The following table collects the shear modulus, Debye temperature, lattice parameter a and minimum optical phonon frequency for 11 crystals of space group P2. Every entry comes from a calculation with PET-MAD-S 1.6 in UPET 0.3.1.

```
crystal      shear modulus (GPa)  elastic Debye temperature (K)  a (Å)  min. optical phonon at Γ (cm⁻¹)
AuPdSn6Bi2                    15                         147.29   6.59                               32
Si4GeSn3                      35                         316.18   5.87                               60
Si10GeSn5                     38                         352.00   5.79                               60
ZrWGe4                        92                         401.76   6.85                               87
ZrTiTa4Si12                  130                         555.37   4.77                              118
HfTiMoSi6                    125                         600.40   4.70                              134
TiTaMoSi6                    143                         636.05   4.65                              152
TiTaVSi6                     135                         645.16   4.64                              147
ZrTiMoSi6                    122                         656.37   4.72                              155
ZrTiNb4Si12                  130                         660.63   4.80                              153
TiVMoSi6                     148                         748.84   4.60                              184
```

Reading down the shear modulus column, TiVMoSi6 has the highest value at 148 GPa, and AuPdSn6Bi2 has the lowest at 15 GPa. Now compare lattice parameter a with shear modulus. On the whole, the crystals with a larger lattice parameter a are the ones whose shear modulus is lower. An exception appears with ZrWGe4 and Si4GeSn3. Although ZrWGe4 has the larger lattice parameter a (6.85 Å against 5.87 Å), its shear modulus of 92 GPa is higher than the 35 GPa of Si4GeSn3. If we pick out the 3 crystals that contain tin, their mean shear modulus is 29 GPa, compared with 128 GPa for the remaining ones.